I ran SevenNet-l3i5 calculations in SevenNet for 11 crystals of space group Pm. The table gives the resulting bulk modulus and minimum optical phonon frequency for each of them.

| crystal | bulk modulus (GPa) | min. optical phonon at Γ (cm⁻¹) |
|---|---|---|
| TaCo3Ru3Mo | 247.11 | 58.5 |
| TiIrRu2Si4 | 193.18 | 102.0 |
| CoNi3Si3Ge | 173.40 | 135.0 |
| PdRu3Si3Ge | 171.92 | 82.2 |
| Al4Ni3Pt | 164.05 | 110.5 |
| Ni3PtSi2Ge2 | 147.30 | 83.9 |
| Ni3PtSi2Sn2 | 132.08 | 81.1 |
| Ni3PtSi2Pb2 | 84.68 | 51.8 |
| MgZn7S8 | 66.12 | 53.7 |
| Cd3HgSeS3 | 50.87 | 27.1 |
| In3Ag2AuSn2 | 41.50 | 30.4 |

A higher minimum optical phonon frequency tends to come with a higher bulk modulus here, although the pattern is not strict. Not every pair fits. The bulk modulus of Al4Ni3Pt is lower than that of TaCo3Ru3Mo (164.05 GPa against 247.11 GPa), although the minimum optical phonon frequency of Al4Ni3Pt is higher (110.5 cm⁻¹ against 58.5 cm⁻¹).